# Computed volume per atom and density of states near the Fermi level of crystals of two elements

The following table presents the volume per atom and density of states near the Fermi level of 10 crystals of two elements, as calculated with LDA using SIESTA 5.4.2. The mean atomic mass follows from the formula of each compound and is included for reference, not as a calculated result.

\begin{tabular}{lrrr}
\hline
crystal & volume per atom (Å³) & mean atomic mass (u) & DOS within 0.2 eV of the Fermi level (states/eV per atom) \\
\hline
SrPt2 (cubic Laves) & 19.0 & 159.3 & 0.7 \\
Ta4Ge3 (C2/m) & 17.0 & 134.5 & 0.6 \\
ZrRu (CsCl type) & 16.6 & 96.1 & 0.3 \\
WMo (CsCl type) & 15.3 & 139.9 & 0.5 \\
LiGa (Fd-3m) & 14.1 & 38.3 & 0.2 \\
Ru2P (antifluorite) & 13.6 & 77.7 & 1.2 \\
Al3Ni2 (P-3m1) & 13.1 & 39.7 & 0.3 \\
NiRu3 (Pmm2) & 12.5 & 90.5 & 1.0 \\
Cu2Pt (Immm) & 12.3 & 107.4 & 0.4 \\
Ti4H5 (P-42m) & 8.6 & 21.8 & 0.5 \\
\hline
\end{tabular}

In general, the volume per atom tends to be larger where the mean atomic mass is higher. A counterexample is provided by Cu2Pt and LiGa. With a mean atomic mass of 107.4 u, Cu2Pt exceeds the 38.3 u of LiGa in this respect, yet its volume per atom is smaller: 12.3 Å³, as opposed to 14.1 Å³ for LiGa. The values of the volume per atom span the interval between 8.6 Å³, found for Ti4H5, and 19.0 Å³, found for SrPt2.

Volumes obtained with LDA are generally a little smaller than measured values, so that the densities are somewhat overestimated.